The following table gives the formation energy and lattice parameter a of 14 crystals of space group I-4m2 that contain tellurium, as calculated in SIESTA with LDA. Unlike the other columns, the mean atomic mass comes from the formula alone, not from the calculations.

| crystal | formation energy (eV/atom) | a (Å) | mean atomic mass (u) |
|---|---|---|---|
| GeBiSbTe4 | 0.003 | 6.08 | 130.54 |
| GeSb2Te2Se2 | −0.033 | 5.82 | 104.18 |
| PbSb2Te4 | −0.045 | 6.16 | 137.30 |
| SnBiSbTe4 | −0.056 | 6.18 | 137.12 |
| InGeBiTe4 | −0.061 | 6.05 | 129.55 |
| PbBiSbTe4 | −0.067 | 6.22 | 149.76 |
| GaInGeTe4 | −0.071 | 5.85 | 109.65 |
| Hg5Te3Se2 | −0.115 | 4.52 | 154.37 |
| Hg3Te2Se | −0.151 | 4.51 | 155.99 |
| Al2CuAsTe2 | −0.306 | 4.13 | 74.61 |
| Zn5Te3Se2 | −0.337 | 4.18 | 86.76 |
| Zn3Te2Se | −0.337 | 4.20 | 88.39 |
| ScInGeTe4 | −0.462 | 5.83 | 106.12 |
| Mg3Te2Se | −0.958 | 4.44 | 67.85 |

In most cases, a higher formation energy goes together with a larger lattice parameter a. Compare GeSb2Te2Se2 and PbBiSbTe4: the formation energy is higher for GeSb2Te2Se2 (−0.033 eV/atom as opposed to −0.067 eV/atom), yet the lattice parameter a of GeSb2Te2Se2 is smaller, at 5.82 Å against 6.22 Å. The 5 crystals that contain antimony have a mean lattice parameter a of 6.09 Å. For the others, the mean is 4.86 Å. The largest lattice parameter a in the table belongs to PbBiSbTe4 (6.22 Å), and the smallest belongs to Al2CuAsTe2 (4.13 Å).